Volume per atom and density in a set of crystals that contain ruthenium

Listed here are 9 crystals that contain ruthenium with their volume per atom and density, calculated at the LDA level using ABINIT. The mean atomic mass is fixed by the formula of each crystal and is therefore not a calculated result.

| crystal | mean atomic mass (u) | volume per atom (Å³) | density (g/cm³) |
|---|---|---|---|
| RuB2 (Pmmn) | 41 | 8.7 | 7.82 |
| Al2Ru (I4/mmm) | 52 | 13.4 | 6.41 |
| BaRuO3 (cubic perovskite) | 57 | 12.2 | 7.76 |
| RuAs2 (Pnnm) | 84 | 16.2 | 8.55 |
| NbRu (Cmmm) | 97 | 15.1 | 10.65 |
| NbRu (CsCl type) | 97 | 15.2 | 10.56 |
| NbRu3 (P-6m2) | 99 | 14.1 | 11.69 |
| TaRu (P4/mmm) | 141 | 15.2 | 15.43 |
| IrRu (WC type) | 147 | 13.5 | 18.07 |

As a tendency, the mean atomic mass and the density rise together: the crystals whose mean atomic mass is higher are mostly those whose density is higher. Compared with RuB2, Al2Ru has a higher mean atomic mass, 52 u against 41 u. Its density, however, is lower: 6.41 g/cm³ for Al2Ru and 7.82 g/cm³ for RuB2. Although the atoms of Al2Ru are heavier than those of RuB2, Al2Ru has the lower density, because its volume per atom is 13.4 Å³ compared with 8.7 Å³.

As is usual for LDA, the volumes are likely slightly too small and the densities slightly too high.